### Computed lattice parameter a and density for crystals of space group R3c that contain oxygen

In UPET, with PET-OMat-S, the lattice parameter a and density were calculated for 19 crystals of space group R3c that contain oxygen, and the table reports the results. Mean atomic masses in the table follow directly from the formulas and are not results of the calculations.

```
crystal   a (Å)  mean atomic mass (u)  density (g/cm³)
RuBiO3   5.8009                  71.6             9.62
GaBiO3   5.5952                  65.3             8.60
ScBiO3   5.7721                  60.4             7.13
HfZnO3   5.3324                  58.4             8.17
AlBiO3   5.4176                  56.8             8.28
MgHfO3   5.2995                  50.2             7.18
GaInO3   5.3316                  46.5             6.70
TaHO3    4.7143                  46.0             8.38
CdTiO3   5.4134                  41.7             5.86
CoRuO3   5.1402                  41.6             6.55
AlInO3   5.1991                  38.0             5.98
GaFeO3   5.1011                  34.7             5.57
TiGaO3   5.1705                  33.1             5.17
NaNbO3   5.5757                  32.8             4.32
MgZrO3   5.3292                  32.7             4.61
TiNiO3   5.0738                  30.9             4.94
LiNbO3   5.2040                  29.6             4.44
AlGaO3   4.9385                  28.9             5.12
MgTiO3   5.1160                  24.0             3.79
```

The lattice parameter a and the mean atomic mass tend to rise together: crystals with a larger lattice parameter a mostly show a higher mean atomic mass. The tendency does not hold for LiNbO3 and TaHO3. Of the two, LiNbO3 has the larger lattice parameter a (5.2040 Å against 4.7143 Å), while its mean atomic mass is lower: 29.6 u against 46.0 u.

Nearly equal in lattice parameter a, at 5.3324 Å and 5.3292 Å, HfZnO3 and MgZrO3 still differ clearly in mean atomic mass, at 58.4 u and 32.7 u. On average, the lattice parameter a is 5.6464 Å for the 4 crystals that contain bismuth and 5.1960 Å for the rest.